The net spin moments per atom of 9 crystals of space group I4/mmm are given below. These values come from calculations with PBEsol+U in VASP 6.6.1. All crystal structures had been optimized with PBEsol before the calculations. Note on the mass column: it comes from the formula alone, not from the calculations.

```json
[
  {"crystal": "K2NiF4", "mean atomic mass (u)": 30, "net moment per atom (μB)": 0.3},
  {"crystal": "Sr2CrO4", "mean atomic mass (u)": 42, "net moment per atom (μB)": 0.3},
  {"crystal": "In2NiF4", "mean atomic mass (u)": 52, "net moment per atom (μB)": 0.3},
  {"crystal": "Nd2MnO4", "mean atomic mass (u)": 58, "net moment per atom (μB)": 1.3},
  {"crystal": "Nd2CuO4", "mean atomic mass (u)": 59, "net moment per atom (μB)": 0.8},
  {"crystal": "SmMn2Si2", "mean atomic mass (u)": 63, "net moment per atom (μB)": 1.9},
  {"crystal": "Ca2Eu2As2O", "mean atomic mass (u)": 79, "net moment per atom (μB)": 2.0},
  {"crystal": "HoRu2Ge2", "mean atomic mass (u)": 102, "net moment per atom (μB)": 0.8},
  {"crystal": "Eu4As2O", "mean atomic mass (u)": 111, "net moment per atom (μB)": 4.0}
]
```

The net spin moment per atom and the mean atomic mass go roughly hand in hand here. A larger net spin moment per atom generally comes with a higher mean atomic mass. An example against the trend is SmMn2Si2 compared with HoRu2Ge2. With 1.9 μB against 0.8 μB, SmMn2Si2 has the larger net spin moment per atom. Its mean atomic mass, however, is lower: 63 u against 102 u.